Values of formation energy, density and mean nearest-neighbour distance across crystals of space group P3m1

For 9 crystals of space group P3m1, the formation energy, density and mean nearest-neighbour distance were calculated with PBEsol using VASP and are given below. The mean atomic mass requires no calculation, as the formula determines it.

```
crystal      mean atomic mass (u)  formation energy (eV/atom)  density (g/cm³)  mean nearest-neighbour distance (Å)
TaWMoAs3                    114.3                     -0.2549             11.7                               2.5521
Ni4Ag5Sn3                    94.2                      0.0103             10.0                               2.6213
InNiAg2                      97.3                      0.1377              9.8                               2.6732
MnFeCoNi                     57.1                      0.0040              9.3                               2.3841
Al2Ni2Cu                     47.0                     -0.3757              6.0                               2.3682
In4B4As3PN4                  50.9                     -0.1220              5.8                               1.8287
GaIn5As5P                    87.5                     -0.1990              5.4                               2.5672
AlInBN3                      32.4                     -0.4600              5.1                               1.7648
AlGa5P6                      46.8                     -0.4251              3.9                               2.3541
```

The largest mean nearest-neighbour distance belongs to InNiAg2 (2.6732 Å), the smallest to AlInBN3 (1.7648 Å). A higher mean atomic mass mostly goes with a larger mean nearest-neighbour distance. The trend does not hold for TaWMoAs3 and Ni4Ag5Sn3. Although the mean atomic mass of TaWMoAs3 is higher (114.3 u versus 94.2 u), its mean nearest-neighbour distance, 2.5521 Å, is smaller than that of Ni4Ag5Sn3, 2.6213 Å.